Crystals of space group P-6m2 compared by density, elastic constant C33 and elastic constant C12

For 8 crystals of space group P-6m2 we computed the density, elastic constant C33 and elastic constant C12 at the EAM level in LAMMPS. The results are given in the following table. The mean atomic mass column is derived from the formula alone and is not part of the computed results.

\begin{tabular}{lrrrr}
\hline
crystal & density (g/cm³) & mean atomic mass (u) & C33 (GPa) & C12 (GPa) \\
\hline
TaCo6W & 12.26 & 89.80 & 355 & 388 \\
Au2PdPt & 18.06 & 173.86 & 273 & 175 \\
Co5Pd & 9.34 & 66.85 & 304 & 159 \\
FeCo2Pd & 9.45 & 70.03 & 261 & 150 \\
TaNi6W & 12.62 & 89.62 & 341 & 337 \\
FeCo2Ni & 8.65 & 58.10 & 306 & 158 \\
Ni5Pd & 9.41 & 66.65 & 232 & 134 \\
Ni2Cu3Ag3 & 8.79 & 78.95 & 184 & 158 \\
\hline
\end{tabular}

Of all the crystals listed, TaCo6W has the highest elastic constant C33 at 355 GPa, while Ni2Cu3Ag3 has the lowest at 184 GPa. Broadly speaking, the crystals whose elastic constant C33 is higher are also the ones whose elastic constant C12 is higher. For FeCo2Ni against Au2PdPt it works the other way: the higher elastic constant C33 belongs to FeCo2Ni (306 GPa against 273 GPa), but the elastic constant C12 of FeCo2Ni is lower (158 GPa against 175 GPa). The 4 crystals that contain cobalt have a mean elastic constant C33 of 306 GPa, compared with 258 GPa for the others.